## Results for point defects in crystals that contain selenium: outward shift of the neighbours and maximum shift of a host atom

Each of the 8 point defects in crystals that contain selenium in the table was calculated with MACE-MPA-0+D3(BJ) in MACE 0.3.16, and the columns give the resulting outward shift of the neighbours and maximum shift of a host atom.

| crystal | crystal structure | defect | mean outward shift of neighbours (Å) | max. shift of a host atom (Å) |
|---|---|---|---|---|
| BiSbTe2Se | – | Sb vacancy, sheet, cell of 34 atoms | -0.07 | 0.20 |
| InCuSe2 | I-42d | Cu-on-Se antisite, cell of 32 atoms | -0.08 | 0.53 |
| Sn4SeS7 | R3m | S-on-Sn antisite (next to 5 S and 1 Se), cell of 24 atoms | -0.14 | 0.16 |
| InSe | P6_3/mmc | In-on-Se antisite, cell of 32 atoms | -0.15 | 0.15 |
| Ga3InTeSe3 | P3m1 | Se vacancy (site 1 of 3), −2.4% biaxial strain in the (0001) plane, cell of 31 atoms | -0.16 | 0.16 |
| WMoSe4 | P-3m1 | Mo vacancy, cell of 35 atoms | -0.16 | 0.17 |
| GaSe | – | Se vacancy, sheet, cell of 35 atoms | -0.41 | 0.47 |
| Cd6SeS5 | P3m1 | S vacancy (site 2 of 5), cell of 35 atoms | -0.49 | 0.73 |

Across the table, knowing the maximum shift of a host atom of a crystal says little about its outward shift of the neighbours. The largest outward shift of the neighbours in the table belongs to the Sb vacancy in BiSbTe2Se (-0.07 Å), the smallest to the S vacancy in Cd6SeS5 (-0.49 Å).